What follows are the calculated maximum zone-centre phonon frequency without LO shift and Young's modulus of 12 crystals that contain phosphorus. The method was PET-OMAD-S, and the program was UPET 0.3.1. The mean atomic mass comes from the formula alone, not from the calculations.

```json
[
  {"crystal": "Al6PN5", "structure": "P3m1", "max. phonon at Γ, no LO shift (cm⁻¹)": 813.52, "Young's modulus (GPa)": 218.87, "mean atomic mass (u)": 21.91},
  {"crystal": "Al3PN2", "structure": "Cmc2_1", "max. phonon at Γ, no LO shift (cm⁻¹)": 668.86, "Young's modulus (GPa)": 222.21, "mean atomic mass (u)": 23.32},
  {"crystal": "Li3PSe2S2", "structure": "Fmm2", "max. phonon at Γ, no LO shift (cm⁻¹)": 514.08, "Young's modulus (GPa)": 25.30, "mean atomic mass (u)": 34.23},
  {"crystal": "Al3AsP2", "structure": "Imm2", "max. phonon at Γ, no LO shift (cm⁻¹)": 428.35, "Young's modulus (GPa)": 102.48, "mean atomic mass (u)": 36.30},
  {"crystal": "Al7As3P4", "structure": "Cm", "max. phonon at Γ, no LO shift (cm⁻¹)": 423.47, "Young's modulus (GPa)": 100.82, "mean atomic mass (u)": 38.40},
  {"crystal": "NbVPC", "structure": "R3m", "max. phonon at Γ, no LO shift (cm⁻¹)": 658.76, "Young's modulus (GPa)": 244.41, "mean atomic mass (u)": 46.71},
  {"crystal": "Al2InAs2P", "structure": "I-4m2", "max. phonon at Γ, no LO shift (cm⁻¹)": 396.06, "Young's modulus (GPa)": 81.90, "mean atomic mass (u)": 58.27},
  {"crystal": "CuSnP2", "structure": "I-42d", "max. phonon at Γ, no LO shift (cm⁻¹)": 335.88, "Young's modulus (GPa)": 34.43, "mean atomic mass (u)": 61.05},
  {"crystal": "Nb6AsP5", "structure": "Imm2", "max. phonon at Γ, no LO shift (cm⁻¹)": 390.64, "Young's modulus (GPa)": 231.61, "mean atomic mass (u)": 65.60},
  {"crystal": "TaNb2P3", "structure": "Fdd2", "max. phonon at Γ, no LO shift (cm⁻¹)": 395.28, "Young's modulus (GPa)": 251.04, "mean atomic mass (u)": 76.61},
  {"crystal": "Sr3SbP", "structure": "Pmm2", "max. phonon at Γ, no LO shift (cm⁻¹)": 230.36, "Young's modulus (GPa)": 32.76, "mean atomic mass (u)": 83.12},
  {"crystal": "Ga3In3Sb5P", "structure": "Cm", "max. phonon at Γ, no LO shift (cm⁻¹)": 320.19, "Young's modulus (GPa)": 59.60, "mean atomic mass (u)": 99.45}
]
```

Of all the crystals here, Al6PN5 has the highest maximum zone-centre phonon frequency without LO shift, at 813.52 cm⁻¹. Sr3SbP has the lowest, at 230.36 cm⁻¹. There is a clear tendency here. The mean atomic mass is usually lower when the maximum zone-centre phonon frequency without LO shift is higher. NbVPC and Al3AsP2 break the pattern. The maximum zone-centre phonon frequency without LO shift of NbVPC, 658.76 cm⁻¹, is higher than the 428.35 cm⁻¹ of Al3AsP2. Even so, its mean atomic mass is higher: 46.71 u against 36.30 u.